**Films with (10-10) faces: work function and density of states near the Fermi level**

The values in this table are work function and density of states near the Fermi level for 8 films with (10-10) faces, calculated in SIESTA at the WC level. All structures used here come from an earlier relaxation with PBEsol.

```
crystal,crystal structure,film,work function (eV),DOS within 0.2 eV of the Fermi level (states/eV per atom)
Ba2TiNbS6(10-10),P-3m1,17.5 Å,3.58,0.109
ZrN(10-10),NiAs type,11.0 Å,2.69,0.377
CsZrBr3(10-10),P6_3/mmc,13.8 Å,2.47,0.514
Y3Ga3Au2Pt4(10-10),–,"11 Å, Au at the surface",3.43,0.539
Y3Ga3Pd2Pt4(10-10),–,"11 Å, Pd at the surface",3.23,0.540
CrSb(10-10),NiAs type,3.4 Å,4.71,0.971
TiNbAl2Ru4(10-10),R-3m,3.7 Å,3.98,0.973
CoRh(10-10),NiAs type,6.8 Å,4.88,1.423
```

CoRh(10-10) has the highest density of states near the Fermi level, at 1.423 states/eV per atom, while Ba2TiNbS6(10-10) has the lowest, at 0.109 states/eV per atom. On the whole, the density of states near the Fermi level rises along with the work function: where the work function is larger, the density of states near the Fermi level is usually higher too. An example that does not fit is Ba2TiNbS6(10-10) against CsZrBr3(10-10): 3.58 eV against 2.47 eV in work function, but 0.109 states/eV per atom against 0.514 states/eV per atom in density of states near the Fermi level, so the density of states near the Fermi level of Ba2TiNbS6(10-10) is lower.